The following table collects calculated mean nearest-neighbour distance and density of states near the Fermi level for 13 single layers. We obtain them with LDA in CP2K.

| crystal | mean nearest-neighbour distance (Å) | DOS within 0.2 eV of the Fermi level (states/eV per atom) |
|---|---|---|
| MgSiS3 | 2.3526 | 0.301 |
| FeS | 2.1308 | 0.477 |
| SiTe2 | 2.6933 | 0.429 |
| ZrTe2 | 2.8649 | 0.312 |
| TiSeS | 2.4205 | 0.268 |
| FeCoPBr | 2.1696 | 0.650 |
| Hg2PBr | 2.5342 | 0.131 |
| NiO | 1.8517 | 0.749 |
| ZrTiBr2 | 2.6526 | 0.588 |
| CdO | 2.2489 | 0.094 |
| Cu3GeSe4 | 2.4136 | 0.276 |
| Mo2Te3Se | 2.6463 | 0.286 |
| TiTe2 | 2.7312 | 0.465 |

The density of states near the Fermi level ranges from 0.094 states/eV per atom for CdO to 0.749 states/eV per atom for NiO. We find no clear pattern between the mean nearest-neighbour distance and the density of states near the Fermi level in these crystals. A similar mean nearest-neighbour distance, 2.6526 Å for ZrTiBr2 and 2.6463 Å for Mo2Te3Se, does not bring a similar density of states near the Fermi level. The values are 0.588 states/eV per atom and 0.286 states/eV per atom.